Using PBE as implemented in VASP 6.6.1, we computed the distance to the site's neighbours, change in volume per atom, density of states near the Fermi level and substitution energy of 13 antimony-doped crystals, and the table shows them side by side.

| crystal | crystal structure | defect | mean distance to neighbours (Å) | change in volume (%) | DOS within 0.4 eV of the Fermi level (states/eV per atom) | substitution energy (eV) |
|---|---|---|---|---|---|---|
| TiCrO4 | Cmmm | Sb-doped, cell of 24 atoms | 2.00 | 2.0 | 0.27 | 4.6 |
| TaSiC2 | P3m1 | Sb-doped, cell of 32 atoms | 2.11 | 0.4 | 0.31 | 3.7 |
| Hf2NbN3 | P-3m1 | Sb-doped, cell of 24 atoms | 2.31 | 3.1 | 0.34 | 5.8 |
| MoN | P6_3mc | Sb-doped, cell of 32 atoms | 2.38 | 2.9 | 0.47 | 5.4 |
| TaNbN2 | Cm | Sb-doped, cell of 24 atoms | 2.43 | 2.2 | 0.10 | 5.3 |
| Si5Ge3C2 | R3m | Sb-doped, cell of 30 atoms | 2.57 | 2.0 | 0.18 | 1.4 |
| HfNi3 | P6_3/mmc | Sb-doped, cell of 24 atoms | 2.66 | 0.1 | 0.51 | 2.0 |
| Si2GeSn | P3m1 | Sb-doped, cell of 32 atoms | 2.70 | 0.3 | 0.13 | 0.5 |
| Pt2Ge | P-62m | Sb-doped, cell of 27 atoms | 2.72 | 2.6 | 0.20 | 0.7 |
| Ti6Sn2B | P-62m | Sb-doped, cell of 27 atoms | 2.84 | −0.3 | 0.77 | −0.6 |
| TiTaSi2 | Immm | Sb-doped, cell of 32 atoms | 2.96 | 2.4 | 0.50 | 1.0 |
| MgSnBi2 | R3m | Sb-doped, cell of 28 atoms | 3.05 | −0.6 | 0.27 | 0.2 |
| Ca2Mg3Si | R-3m | Sb-doped, cell of 24 atoms | 3.15 | 2.1 | 0.61 | −1.1 |

Crystals with a larger distance to the site's neighbours tend to have a lower substitution energy. Sb-doped Hf2NbN3 and Sb-doped TiCrO4 do not fit the pattern. The distance to the site's neighbours of Sb-doped Hf2NbN3, 2.31 Å, is larger than that of Sb-doped TiCrO4, 2.00 Å, but its substitution energy is higher: 5.8 eV versus 4.6 eV. Sb-doped MoN and Sb-doped TaSiC2 also go against the trend: Sb-doped MoN has the larger distance to the site's neighbours, 2.38 Å against 2.11 Å, yet its substitution energy is higher than that of Sb-doped TaSiC2, 5.4 eV against 3.7 eV. The largest distance to the site's neighbours in the table belongs to Sb-doped Ca2Mg3Si, at 3.15 Å, and the smallest distance to the site's neighbours to Sb-doped TiCrO4, at 2.00 Å.

Each defect is neutral, and any atom added or removed is taken from or given to the pure element.